Using MACE 0.3.16, the bulk modulus, Young's modulus and volume per atom of the 12 crystals that contain tin collected in this table were computed with MACE-MPA-0.

| crystal | bulk modulus (GPa) | Young's modulus (GPa) | volume per atom (Å³) |
|---|---|---|---|
| Sn4Se3S (Pmmm) | 50 | 52 | 27.1 |
| Mn3Cu3Sn2 (P-3m1) | 39 | 85 | 14.6 |
| MnSnN2 (C2/m) | 123 | 107 | 12.0 |
| Si18GeSn (Cm) | 83 | 114 | 21.3 |
| CoNiCuSn (P2_1/m) | 146 | 134 | 13.3 |
| ZrHfSnPb3O9 (Cm) | 122 | 144 | 14.8 |
| Ca2SnO4 (Pbam) | 118 | 156 | 13.5 |
| YMn6Ge4Sn2 (P-6m2) | 85 | 164 | 16.0 |
| Ba4TiRuSn2O12 (I4/mmm) | 142 | 208 | 14.0 |
| SiGeSn6O16 (Immm) | 187 | 251 | 11.6 |
| Si3Sn2C5 (Cm) | 178 | 267 | 12.6 |
| Si4SnC5 (R3m) | 190 | 307 | 11.6 |

Among these crystals, Si4SnC5 has the highest Young's modulus, 307 GPa, and Sn4Se3S the lowest Young's modulus, 52 GPa. In most cases, a higher bulk modulus goes together with a higher Young's modulus. One deviation concerns MnSnN2 and YMn6Ge4Sn2, where the bulk modulus is higher for MnSnN2 (123 GPa, compared with 85 GPa for YMn6Ge4Sn2) but the Young's modulus of MnSnN2 (107 GPa) is lower than that of YMn6Ge4Sn2 (164 GPa). Averaged over the 4 entries that contain silicon, the Young's modulus is 235 GPa, whereas the remaining crystals average 131 GPa.

It should be kept in mind that such calculations do not tell whether every one of these crystals can be made. Several exist only on paper.